Calculated bulk modulus, Young's modulus and mean nearest-neighbour distance for crystals of two elements

For 15 crystals of two elements the table gives bulk modulus, Young's modulus and mean nearest-neighbour distance. The numbers were calculated with PBEsol, run in GPAW 26.7.0.

| crystal | bulk modulus (GPa) | Young's modulus (GPa) | mean nearest-neighbour distance (Å) |
|---|---|---|---|
| AlN (rock salt) | 264.80 | 530.8 | 2.0274 |
| BeO (rock salt) | 253.37 | 409.7 | 1.8196 |
| WGe (WC type) | 215.19 | 274.7 | 2.5647 |
| SrB6 (Pm-3m) | 152.70 | 270.0 | 1.8889 |
| ReGe2 (C2/m) | 176.42 | 262.3 | 2.5345 |
| GaN (zinc blende) | 199.72 | 254.2 | 1.9745 |
| Rh2P (antifluorite) | 247.83 | 244.3 | 2.3838 |
| TiN (zinc blende) | 216.53 | 224.9 | 1.9733 |
| SnO2 (Pbcn) | 185.76 | 216.8 | 2.0376 |
| PtGe2 (Pnnm) | 132.63 | 150.5 | 2.5001 |
| CuPd (CsCl type) | 182.98 | 143.2 | 2.5709 |
| ZnSe (rock salt) | 83.71 | 103.4 | 2.6339 |
| MgAu3 (Cu3Au type) | 143.63 | 88.7 | 2.8930 |
| CdAg (CsCl type) | 100.08 | 60.0 | 2.8594 |
| HgTe (P3_221) | 32.51 | 39.8 | 2.7438 |

The highest Young's modulus belongs to AlN, at 530.8 GPa, and the lowest Young's modulus to HgTe, at 39.8 GPa. As the Young's modulus goes up, the bulk modulus mostly goes up with it.

SrB6 breaks this: its Young's modulus is higher than that of TiN, 270.0 GPa against 224.9 GPa, yet its bulk modulus is lower, 152.70 GPa against 216.53 GPa. The 3 crystals that contain nitrogen have a mean Young's modulus of 336.6 GPa. For the others it is 188.6 GPa.